Density of states near the Fermi level, band gap and density of crystals that contain lead

The table lists the density of states near the Fermi level, band gap and density of 8 crystals that contain lead, calculated with rev-vdW-DF2 in VASP.

| crystal | DOS within 0.2 eV of the Fermi level (states/eV per atom) | band gap (eV) | density (g/cm³) |
|---|---|---|---|
| GePbC (P-3m1) | 0.2 | 0.0 | 7.77 |
| AlPbTe3 (P-31m) | 0.7 | 0.0 | 6.44 |
| TaSnPbC (R3m) | 0.6 | 0.0 | 10.02 |
| HfMoPb2S4 (P-6m2) | 0.5 | 0.0 | 7.53 |
| AlIr3Pb2I2 (Imm2) | 0.5 | 0.0 | 10.80 |
| FePb2N2 (I4/mmm) | 0.5 | 0.0 | 8.78 |
| HfSnPbC (R3m) | 0.3 | 0.0 | 9.22 |
| Cr2SiPbO6 (P4mm) | 0.4 | 0.0 | 5.84 |

From these values, no systematic dependence of the density of states near the Fermi level on the density can be identified. Of all entries, AlIr3Pb2I2 has the highest density, at 10.80 g/cm³, and Cr2SiPbO6 the lowest, at 5.84 g/cm³.